This table holds 15 crystals of three elements. The elastic constant C44, elastic constant C13 and mean nearest-neighbour distance shown for each were calculated with MACE-MPA-0 in MACE.

| crystal | structure | C44 (GPa) | C13 (GPa) | mean nearest-neighbour distance (Å) |
|---|---|---|---|---|
| B2TeC | I-42d | 140.10 | 131 | 1.87 |
| TaNb3N4 | P3m1 | 40.50 | 186 | 1.97 |
| Zn3CuO4 | P3m1 | 25.58 | 96 | 1.99 |
| YSc3B8 | P6/mmm | 152.55 | 113 | 2.05 |
| Ca2Zn3O5 | R3m | 8.37 | 62 | 2.05 |
| FeCo2Ni | P3m1 | 50.78 | 98 | 2.49 |
| TaCo6Mo | P4/mmm | 148.47 | 165 | 2.54 |
| ZrTa2Si3 | P-3m1 | 145.06 | 103 | 2.58 |
| Cu6PtIr | P-6m2 | 39.99 | 101 | 2.60 |
| ScPdSi | P-62m | 87.06 | 96 | 2.63 |
| TaIr2W | P4/mmm | 141.99 | 207 | 2.76 |
| Ti2ZnAg | P4/mmm | 78.90 | 105 | 2.80 |
| Ag5Pd4Sn3 | P3m1 | 14.52 | 62 | 2.80 |
| Y3Zn2Cu | P4/mmm | 41.25 | 46 | 3.06 |
| SrPbSe2 | R-3m | 32.92 | 29 | 3.14 |

The highest elastic constant C13 in the table belongs to TaIr2W (207 GPa), the lowest to SrPbSe2 (29 GPa). As a rule, where the elastic constant C44 is higher, the elastic constant C13 is higher too. There are exceptions, such as ZrTa2Si3 and TaNb3N4: ZrTa2Si3 has the higher elastic constant C44 (145.06 GPa against 40.50 GPa), yet its elastic constant C13 is lower (103 GPa against 186 GPa). With elastic constant C44 values of 40.50 GPa and 41.25 GPa, TaNb3N4 and Y3Zn2Cu are hard to tell apart by elastic constant C44. Their elastic constant C13 separates them clearly, 186 GPa against 46 GPa. If I take only the 4 crystals that contain tantalum, the mean elastic constant C13 is 165 GPa. Without them it is 85 GPa.